## Computed mean nearest-neighbour distance, density of states near the Fermi level and formation energy across crystals that contain manganese

What follows is a table of mean nearest-neighbour distance, density of states near the Fermi level and formation energy for 11 crystals that contain manganese, computed with PBE in VASP. Mean atomic mass in the table comes from the formula, not from the calculations.

```
crystal      structure  mean nearest-neighbour distance (Å)  DOS within 0.2 eV of the Fermi level (states/eV per atom)  mean atomic mass (u)  formation energy (eV/atom)
MnZnCd2O4           Cm                                 2.06                                                        0.1                 51.14                       -1.17
Mn2SbAsO6          R3m                                 1.93                                                        0.1                 40.26                       -1.40
LuMnAg2O4         C2/m                                 2.05                                                        0.1                 63.71                       -1.72
MnGaPt        P6_3/mmc                                 2.60                                                        0.6                106.58                       -0.45
Ta3Mn3Sb2         Pmm2                                 2.60                                                        0.6                118.90                        0.11
Mn2AlC2           Cmmm                                 1.98                                                        0.7                 32.18                        0.39
Mn6PdIr          P-6m2                                 2.43                                                        0.8                 78.53                       -0.08
MnFe4Co2Ni3       P4mm                                 2.48                                                        1.0                 57.23                        0.00
MnCoNi3Pt3        Pmm2                                 2.61                                                        1.1                109.40                       -0.16
Mn6GaSn          P-6m2                                 2.52                                                        1.2                 64.76                        0.09
Mn3Fe2          I4/mmm                                 2.42                                                        1.2                 55.30                        0.09
```

By and large, the mean atomic mass is higher for crystals whose mean nearest-neighbour distance is larger. Not every crystal follows the trend. For Mn3Fe2 the mean nearest-neighbour distance is 2.42 Å, larger than the 2.05 Å of LuMnAg2O4, and still its mean atomic mass (55.30 u) is lower than that of LuMnAg2O4 (63.71 u). For Mn2SbAsO6 the mean nearest-neighbour distance is 1.93 Å, the smallest in the set, whereas MnCoNi3Pt3 reaches 2.61 Å, the largest.